Gap between filled and empty levels and maximum atomic spin moment in point defects in crystals that contain oxygen, calculated values

Listed below are 10 point defects in crystals that contain oxygen with their gap between filled and empty levels and maximum atomic spin moment, all calculated in CP2K with PBE. The geometries used here had been relaxed with PBEsol.

| crystal | crystal structure | defect | gap between filled and empty levels (eV) | max. spin moment of an atom (μB) |
|---|---|---|---|---|
| LiAlO2 | R-3m | 25% Cd, +1% biaxial strain in the (0001) plane | 0.000 | 0.15 |
| ScInCu2O4 | C2/m | N-doped, −0.75% biaxial strain in the (001) plane, cell of 32 atoms | 0.000 | 0.21 |
| LiBrO4 | – | Se-doped, sheet, cell of 24 atoms | 0.231 | 0.25 |
| Sc3PO7 | R3m | 7.14% F | 0.153 | 0.28 |
| Mg2ZnO3 | P-3m1 | Ag-doped, cell of 24 atoms | 0.000 | 0.39 |
| SbO2 | C2/c | Ge-doped, cell of 36 atoms | 0.942 | 0.65 |
| SiGeN2O | P2_1 | 8.33% S | 0.767 | 0.68 |
| Ba2SiO4 | Pnma | N-doped, cell of 28 atoms | 0.458 | 0.89 |
| HfTiO4 | I-4m2 | V-doped, cell of 30 atoms | 0.105 | 0.90 |
| MgZn4Cd3O8 | P3m1 | 12.5% Ni | 0.000 | 1.61 |

The gap between filled and empty levels and the maximum atomic spin moment vary here without a clear connection. The largest maximum atomic spin moment is found for MgZn4Cd3O8 with 12.5% Ni and the smallest for LiAlO2 with 25% Cd, with 1.61 μB and 0.15 μB.